This table gives the lattice parameter a, minimum direct gap and effective electron mass of 6 crystals of space group F-43m. The values come from SCAN calculations run in GPAW. The mean atomic mass was taken from the formula, not from the calculations.

| crystal | a (Å) | minimum direct gap (eV) | electron mass (mₑ) | mean atomic mass (u) |
|---|---|---|---|---|
| ZrSiO4 | 8.2327 | 5.410 | 0.7 | 30.55 |
| SiGeO4 | 7.6952 | 4.887 | 0.5 | 27.45 |
| TiSiO4 | 7.9050 | 4.844 | 4.0 | 23.32 |
| SnSiO4 | 8.1055 | 3.820 | 0.5 | 35.13 |
| MgZrInIr | 6.5502 | 1.526 | 1.1 | 105.64 |
| MgZrTlIr | 6.5791 | 1.394 | 1.1 | 128.03 |

Among these crystals, the minimum direct gap is largest for ZrSiO4 (5.410 eV). It is smallest for MgZrTlIr (1.394 eV). In most cases, the crystal with the higher mean atomic mass has the smaller minimum direct gap. Some pairs break this pattern. ZrSiO4 and TiSiO4 form an exception. The mean atomic mass of ZrSiO4 is 30.55 u, against 23.32 u for TiSiO4. The minimum direct gap of ZrSiO4 is 5.410 eV, which is larger than the 4.844 eV of TiSiO4. A mean minimum direct gap of 2.777 eV holds for the 3 crystals that contain zirconium. The remaining crystals give a mean of 4.517 eV.